Using VASP 6.6.1 with PBEsol, elastic constant C12 and density were computed for 9 crystals that contain silicon, and these values make up the table below.

| crystal | structure | C12 (GPa) | density (g/cm³) |
|---|---|---|---|
| Si7Ge8Sn | P-4m2 | 23.9 | 4.2 |
| FeSi | P2_13 | 151.8 | 6.5 |
| SiGeSn6 | P-4m2 | 23.1 | 5.4 |
| Mo3Si | Pm-3n | 151.5 | 9.1 |
| Zr2SiN4 | spinel | 150.3 | 5.4 |
| Be2SiSnP4 | I-4 | 58.2 | 3.3 |
| InSiCN | P3m1 | 96.5 | 5.6 |
| LiAlSi | P4/nmm | 44.7 | 2.0 |
| HfPdRuSi2 | I-4m2 | 160.6 | 9.7 |

As a rule, though not without exceptions, a higher elastic constant C12 goes together with a higher density in this table. Against the tendency, Be2SiSnP4 combines a higher elastic constant C12 than SiGeSn6 (58.2 GPa against 23.1 GPa) with a density that is lower (3.3 g/cm³ against 5.4 g/cm³). Similar elastic constant C12 does not guarantee similar density, as Mo3Si (151.5 GPa, 9.1 g/cm³) and Zr2SiN4 (150.3 GPa, 5.4 g/cm³) show. At the top of the range stands HfPdRuSi2, with a density of 9.7 g/cm³. At the bottom stands LiAlSi, with 2.0 g/cm³.